Calculated mean nearest-neighbour distance and surface energy of films with (11-20) faces

The values in this table are calculated mean nearest-neighbour distance and surface energy for 9 films with (11-20) faces, obtained with PET-MAD-S 1.6 as implemented in UPET.

| crystal | crystal structure | film | mean nearest-neighbour distance (Å) | surface energy (J/m²) |
|---|---|---|---|---|
| MoSi3C4(11-20) | P3m1 | 7.7 Å | 1.848 | 2.493 |
| CoAgO2(11-20) | P6_3/mmc | 5.7 Å | 1.899 | 1.690 |
| HgSnPN(11-20) | P3m1 | 7.9 Å | 2.160 | 0.496 |
| GaAlP2(11-20) | P3m1 | 5.8 Å | 2.325 | 0.911 |
| ZnSnAs2(11-20) | P3m1 | 6.3 Å | 2.490 | 0.610 |
| HgSe(11-20) | wurtzite | 6.5 Å | 2.618 | 0.207 |
| MgHgTeSe(11-20) | P3m1 | 8.9 Å | 2.624 | 0.249 |
| KYS2(11-20) | R-3m | 6.1 Å | 2.776 | 0.864 |
| Pb3Te2Se(11-20) | P-3m1 | 9.1 Å | 2.959 | 0.271 |

Crystals with a higher surface energy mostly have a smaller mean nearest-neighbour distance. The tendency does not hold for KYS2(11-20) and HgSnPN(11-20). Although the surface energy of KYS2(11-20), 0.864 J/m², is higher than that of HgSnPN(11-20), 0.496 J/m², its mean nearest-neighbour distance of 2.776 Å is larger than the 2.160 Å of HgSnPN(11-20).